For 7 crystals that contain indium, the table gives the minimum direct gaps. These values come from calculations with LDA, carried out in GPAW. Before these calculations, the structures had been relaxed with a different method, PBE. The mean atomic mass is not a calculated result. It follows directly from the formula.

| crystal | mean atomic mass (u) | minimum direct gap (eV) |
|---|---|---|
| LiInTeSe (I2_12_12_1) | 82.08 | 1.25 |
| AlIn3P4 (P-43m) | 61.92 | 0.86 |
| LuGaIn2O6 (R3) | 57.03 | 1.93 |
| YScInN3 (I4mm) | 48.45 | 0.61 |
| YAlInN3 (P3m1) | 45.45 | 1.86 |
| Sc2InN3 (Immm) | 41.13 | 1.55 |
| Al3Ga3In2N8 (Pm) | 39.49 | 1.02 |

Of all the crystals listed, LuGaIn2O6 has the largest minimum direct gap (1.93 eV) and YScInN3 the smallest (0.61 eV). The minimum direct gap and the mean atomic mass do not appear to be connected in any evident way here.